Crystals of space group C2/m: maximum atomic spin moments

The following maximum atomic spin moments values were obtained from VASP calculations with SCAN. The set comprised 16 crystals of space group C2/m. Before these calculations, all structures were relaxed with PBEsol. The mean atomic mass column was taken from the formula, not from the calculations.

| crystal | mean atomic mass (u) | max. spin moment of an atom (μB) |
|---|---|---|
| LiFeS2O8 | 21.24 | 4.2 |
| VO2 | 27.65 | 1.2 |
| FeNiO2 | 36.63 | 3.5 |
| Cr2CuS4 | 42.25 | 1.4 |
| La2MnAlO6 | 45.57 | 3.6 |
| La2AlFeO6 | 45.66 | 4.1 |
| MnFe2 | 55.54 | 2.3 |
| Mn2ZnNi4Ge | 60.33 | 3.6 |
| SrScFe4Ge4 | 64.65 | 2.4 |
| MnPd | 80.68 | 4.0 |
| TiMnSi2Pb2 | 95.56 | 4.0 |
| Co2PdPt | 104.84 | 2.1 |
| MnBiSe2I | 109.75 | 4.4 |
| HfMnSi2Pb2 | 117.33 | 4.0 |
| TaMnSi2Pb2 | 117.74 | 3.9 |
| Co2PtIr | 126.29 | 2.1 |

The mean atomic mass did not follow the maximum atomic spin moment in any evident way. The maximum atomic spin moment was largest for MnBiSe2I (4.4 μB) and smallest for VO2 (1.2 μB). The 8 crystals that contain manganese had a mean maximum atomic spin moment of 3.7 μB, the others one of 2.6 μB.